Table of effective hole mass, formation energy, minimum direct gap and density for crystals of space group I-4 that contain phosphorus

Each row gives the effective hole mass, formation energy, minimum direct gap and density of one of 16 crystals of space group I-4 that contain phosphorus, as calculated with PBEsol in VASP.

| crystal | hole mass (mₑ) | formation energy (eV/atom) | minimum direct gap (eV) | density (g/cm³) |
|---|---|---|---|---|
| Al4GaP5 | 0.32 | -0.539 | 1.9 | 2.707 |
| Mg2SiSnP4 | 0.39 | -0.350 | 1.6 | 2.917 |
| Ca2SiSnP4 | 0.42 | -0.578 | 1.7 | 3.138 |
| Be2SiSnP4 | 0.26 | -0.292 | 1.1 | 3.336 |
| SbPS4 | 0.53 | -0.147 | 0.9 | 3.383 |
| CaCdSn2P4 | 0.27 | -0.235 | 0.8 | 3.979 |
| LaPS4 | 0.84 | -1.057 | 2.0 | 4.020 |
| Zn2SiSnP4 | 0.22 | -0.241 | 1.4 | 4.074 |
| SrCdSn2P4 | 0.16 | -0.205 | 0.3 | 4.220 |
| AlCuSn2P4 | 0.15 | -0.202 | 0.7 | 4.301 |
| Ga5AsP4 | 0.19 | -0.385 | 1.5 | 4.423 |
| Ga5SbP4 | 0.18 | -0.323 | 1.4 | 4.588 |
| GaIn4P5 | 0.14 | -0.238 | 0.8 | 4.689 |
| LiZnPTe4 | 0.48 | -0.181 | 1.1 | 4.815 |
| In5AsP4 | 0.08 | -0.200 | 0.4 | 4.949 |
| Ga5Sb4P | 0.05 | -0.160 | 0.3 | 5.411 |

Effective hole mass ranges from 0.05 mₑ for Ga5Sb4P to 0.84 mₑ for LaPS4. Where the minimum direct gap is larger, the effective hole mass is mostly larger too. Ga5AsP4 goes against this: its minimum direct gap is larger than that of SbPS4 (1.5 eV against 0.9 eV), yet its effective hole mass is smaller (0.19 mₑ against 0.53 mₑ). Down the group, effective hole mass rises at each step: Be2SiSnP4 0.26 mₑ, Mg2SiSnP4 0.39 mₑ, Ca2SiSnP4 0.42 mₑ.